## A table of effective hole mass, band gap and effective electron mass for crystals of space group Cc that contain sulfur

The table gives calculated effective hole mass, band gap and effective electron mass for 6 crystals of space group Cc that contain sulfur. The calculations were done in VASP at the r2SCAN+rVV10 level. All crystal structures come from an earlier relaxation with PBEsol. We did not need any calculation for the mean atomic mass, because it comes straight from the formula.

```
crystal     hole mass (mₑ)  mean atomic mass (u)  band gap (eV)  electron mass (mₑ)
Ag2GeS3                0.4                 64.09          0.672               0.139
Cu2GeS3                0.3                 49.32          0.406               0.115
In2Ag2GeS6             1.0                 64.58          1.198               0.234
In2S3                  0.7                 65.16          2.056               0.220
Ga2S3                  0.8                 47.13          2.336               0.263
Au2GeS3                0.4                 93.79          0.331               0.144
```

In2Ag2GeS6 comes out with the largest effective hole mass in the table, 1.0 mₑ, while Cu2GeS3 has the smallest, 0.3 mₑ. In general, the effective hole mass and the effective electron mass go up together, although not in every case. In2Ag2GeS6 and Ga2S3 depart from this pattern. The effective hole mass is larger for In2Ag2GeS6 (1.0 mₑ) than for Ga2S3 (0.8 mₑ), yet the effective electron mass of In2Ag2GeS6, at 0.234 mₑ, is smaller than the 0.263 mₑ found for Ga2S3.